## Mean nearest-neighbour distance and surface energy for a set of films that contain manganese

Table 1 lists the mean nearest-neighbour distance and surface energy of 13 films that contain manganese, calculated at the PET-OMat-S level with UPET.

```
crystal           crystal structure    film  mean nearest-neighbour distance (Å)  surface energy (J/m²)
MnCoPb(11-20)              P6_3/mmc   6.7 Å                               2.6390                  0.837
Mn2CoNi(110)                 P4/mmm   8.1 Å                               2.4385                  2.099
MnAl2Cu(110)                 P4/mmm   5.9 Å                               2.5696                  1.499
VMnC2(11-20)                  P-6m2   8.0 Å                               1.9486                  3.063
Mn2AlAu(110)                   Pmmm   4.5 Å                               2.6634                  1.225
CaMnBi2(100)                 P4/nmm   9.1 Å                               2.8893                  0.385
LiMnAs(100)                  P4/nmm   5.7 Å                               2.4537                  0.678
YMn2GeC(100)                   Cmcm   3.7 Å                               2.0747                  1.674
V2MnCoSb2(11-20)                R3m   8.3 Å                               2.4286                  1.411
Mn2AsP(010)                  Pmc2_1  17.7 Å                               2.2968                  1.756
MnGaCo2(110)                Heusler   6.1 Å                               2.4329                  2.130
Mn3Fe4(0001)                   R-3m  11.2 Å                               2.3564                  2.839
MnAu2(001)                   I4/mmm   8.7 Å                               2.7922                  1.178
```

The surface energy ranges from 0.385 J/m² for CaMnBi2(100) to 3.063 J/m² for VMnC2(11-20). There is a clear tendency for the mean nearest-neighbour distance to be smaller in crystals whose surface energy is higher. One departure from this trend involves Mn2AlAu(110) and LiMnAs(100): although the surface energy of Mn2AlAu(110) is higher (1.225 J/m² versus 0.678 J/m²), its mean nearest-neighbour distance, 2.6634 Å, is larger than that of LiMnAs(100), 2.4537 Å.